## Crystals of space group R-3: densities of states near the Fermi level

The following data cover 6 crystals of space group R-3. Their densities of states near the Fermi level were calculated with LDA, using FLEUR MaX-R8.1. Each structure had first been relaxed with PBEsol. The mean atomic mass requires no calculation, being determined by the formula.

| crystal | mean atomic mass (u) | DOS within 0.2 eV of the Fermi level (states/eV per atom) |
|---|---|---|
| Cu2IrReN6 | 59 | 0.6 |
| MnCoO3 | 32 | 0.6 |
| Y2PtSnO6 | 59 | 0.6 |
| La2PtSnO6 | 69 | 0.4 |
| PtSnBi2O6 | 83 | 0.3 |
| Sn | 119 | 0.2 |

Where the mean atomic mass is higher, the density of states near the Fermi level is generally lower.